Table of defect formation energy, outward shift of the neighbours and maximum shift of a host atom for 11 point defects in crystals that contain sulfur. The calculations were done in SevenNet 0.13.0 with SevenNet-0.

```
crystal     crystal structure                                                                     defect  defect formation energy (eV)  mean outward shift of neighbours (Å)  max. shift of a host atom (Å)
MgZn2SeS2                P3m1                                 S vacancy (next to 4 Zn), cell of 23 atoms                         3.671                                 0.000                           0.68
Zn3SeS2                  P3m1                           S-on-Zn antisite (site 5 of 6), cell of 36 atoms                         2.975                                 0.103                           0.19
CdS                     I-4m2      Cd vacancy, −0.5% biaxial strain in the (001) plane, cell of 31 atoms                         2.307                                −0.181                           0.18
InCuSeS                  Pmm2                                               Se vacancy, cell of 31 atoms                         1.723                                 0.016                           0.56
FeS2                     Pnnm  Fe-on-S antisite, +2% biaxial strain in the (001) plane, cell of 24 atoms                         1.609                                 0.133                           0.18
SnPb5Te4S2                 Pm                          Pb-on-Te antisite (site 3 of 4), cell of 24 atoms                         1.360                                 0.001                           0.19
Ga2Te2S                    Cc                        Ga vacancy (next to 2 S and 2 Te), cell of 39 atoms                         1.292                                −0.115                           1.18
PbS                 rock salt                                               Pb vacancy, cell of 31 atoms                         0.446                                 0.065                           0.06
CrCuS2                    R3m                                        Cr-on-Cu antisite, cell of 28 atoms                         0.215                                −0.011                           0.15
Zn2SeS                  P-4m2                                         Se-on-S antisite, cell of 32 atoms                         0.172                                 0.082                           0.08
ZnHgSeS                   R3m                                         Se-on-S antisite, cell of 28 atoms                         0.013                                 0.080                           0.11
```

Maximum shift of a host atom and defect formation energy tend to go up together here: where the maximum shift of a host atom is larger, the defect formation energy is mostly higher as well. The Ga vacancy in Ga2Te2S and the Cd vacancy in CdS don't fit this. The maximum shift of a host atom of the Ga vacancy in Ga2Te2S is larger (1.18 Å vs. 0.18 Å), but its defect formation energy of 1.292 eV is lower than the 2.307 eV of the Cd vacancy in CdS. All defects here are neutral. Their energies refer to atoms exchanged with the pure elements.